### The minimum direct gap and effective hole mass of crystals of two elements

For 6 crystals of two elements, the minimum direct gap and effective hole mass were calculated with LDA, using Quantum ESPRESSO. The results are collected in the table that follows. Before these calculations, the structures were relaxed with a different method, r2SCAN+D3(BJ). The mean atomic mass is included for reference. It depends only on the formula and not on any calculation.

```
crystal           minimum direct gap (eV)  mean atomic mass (u)  hole mass (mₑ)
MoSe2 (P6_3/mmc)                    1.395                    85             0.9
MoS2 (P6_3/mmc)                     1.634                    53             0.7
YCl3 (C2/m)                         4.418                    49             1.4
HSe (P4_12_12)                      2.529                    40             1.6
ScCl3 (R-3)                         3.671                    38             1.4
HO (P4_12_12)                       4.322                     9             5.6
```

A higher mean atomic mass usually goes along with a smaller effective hole mass, although the pattern is not strict. One departure from the rule concerns MoSe2 and MoS2. Although MoSe2 has the higher mean atomic mass (85 u, compared with 53 u), its effective hole mass of 0.9 mₑ is larger than the 0.7 mₑ of MoS2.